## Density, formation energy and band gap for a set of crystals that contain strontium

We report the density, formation energy and band gap of 10 crystals that contain strontium, calculated at the r2SCAN level with VASP. We list the mean atomic mass for reference. It follows from the formula.

<table>
<tr><th>crystal</th><th>density (g/cm³)</th><th>formation energy (eV/atom)</th><th>mean atomic mass (u)</th><th>band gap (eV)</th></tr>
<tr><td>Sr2ZrHfO6 (I4/m)</td><td>6.5</td><td>-3.690</td><td>54.1</td><td>4.39</td></tr>
<tr><td>Sr4AlIn3Sn4 (P3m1)</td><td>5.4</td><td>-0.602</td><td>99.7</td><td>0.00</td></tr>
<tr><td>BaSrSi (half-Heusler)</td><td>3.5</td><td>-0.421</td><td>84.3</td><td>0.35</td></tr>
<tr><td>SrCa2P2 (P-3m1)</td><td>2.7</td><td>-1.339</td><td>45.9</td><td>1.98</td></tr>
<tr><td>Sr3Cu2O5 (Immm)</td><td>5.6</td><td>-2.181</td><td>47.0</td><td>0.00</td></tr>
<tr><td>SrAl2InAs (P3m1)</td><td>4.3</td><td>-0.373</td><td>66.3</td><td>0.00</td></tr>
<tr><td>Sr2TaAlO6 (Fm-3m)</td><td>6.7</td><td>-3.411</td><td>47.9</td><td>4.11</td></tr>
<tr><td>BaSrZrO4 (Cmcm)</td><td>5.6</td><td>-3.422</td><td>54.3</td><td>3.73</td></tr>
<tr><td>Sr2CuWO6 (Fm-3m)</td><td>6.9</td><td>-2.501</td><td>51.9</td><td>0.00</td></tr>
<tr><td>SrTiTe3 (P6_3/mmc)</td><td>5.5</td><td>-1.104</td><td>103.7</td><td>0.00</td></tr>
</table>

The density ranges from 2.7 g/cm³ for SrCa2P2 to 6.9 g/cm³ for Sr2CuWO6. The formation energy and the density broadly move in opposite directions: where the formation energy is higher, the density is mostly lower. Compare Sr4AlIn3Sn4 and SrCa2P2: the formation energy is higher for Sr4AlIn3Sn4 (-0.602 eV/atom against -1.339 eV/atom), while the density of Sr4AlIn3Sn4 is higher (5.4 g/cm³ against 2.7 g/cm³). Likewise, Sr2CuWO6 combines a higher formation energy than Sr2ZrHfO6 (-2.501 eV/atom compared with -3.690 eV/atom) with a density that is higher (6.9 g/cm³ compared with 6.5 g/cm³). The mean density comes to 6.3 g/cm³ across the 5 crystals that contain oxygen, and to 4.3 g/cm³ across the others.